### Calculated volume per atom, Fermi velocity and density of states near the Fermi level for crystals of two elements

The table lists volume per atom, Fermi velocity and density of states near the Fermi level for 15 crystals of two elements, calculated with PBEsol in GPAW 26.7.0.

| crystal | volume per atom (Å³) | mean Fermi velocity (×10⁵ m/s) | DOS within 0.2 eV of the Fermi level (states/eV per atom) |
|---|---|---|---|
| TiAl (P4/mmm) | 15.794 | 3.74 | 0.9 |
| CuAg (P4/nmm) | 14.093 | 10.89 | 0.3 |
| Nb2W (P-3m1) | 16.724 | 5.02 | 0.9 |
| MnRu (CsCl type) | 12.887 | 4.94 | 0.6 |
| WC (zinc blende) | 12.631 | 4.71 | 0.5 |
| YAu3 (Cu3Au type) | 19.676 | 7.00 | 0.5 |
| TaAl (P-3m1) | 16.977 | 4.19 | 0.6 |
| PdSn (CsCl type) | 18.142 | 8.32 | 0.4 |
| LiGe (Immm) | 19.117 | 6.66 | 0.2 |
| CoRu (P-3m1) | 12.052 | 3.72 | 1.0 |
| AlAg (Cmmm) | 16.552 | 10.49 | 0.3 |
| TiTa (WC type) | 17.406 | 3.29 | 1.4 |
| InPb (R-3m) | 27.800 | 12.02 | 0.5 |
| LiAg3 (I4/mmm) | 16.020 | 10.75 | 0.3 |
| Zr3Ag (Cu3Au type) | 20.400 | 2.85 | 1.3 |

The density of states near the Fermi level ranges from 0.2 states/eV per atom for LiGe to 1.4 states/eV per atom for TiTa. A higher Fermi velocity generally goes with a lower density of states near the Fermi level in this set. The trend does not hold for InPb and LiGe. With 12.02 ×10⁵ m/s against 6.66 ×10⁵ m/s, the Fermi velocity of InPb is higher, while its density of states near the Fermi level, 0.5 states/eV per atom against 0.2 states/eV per atom, is higher.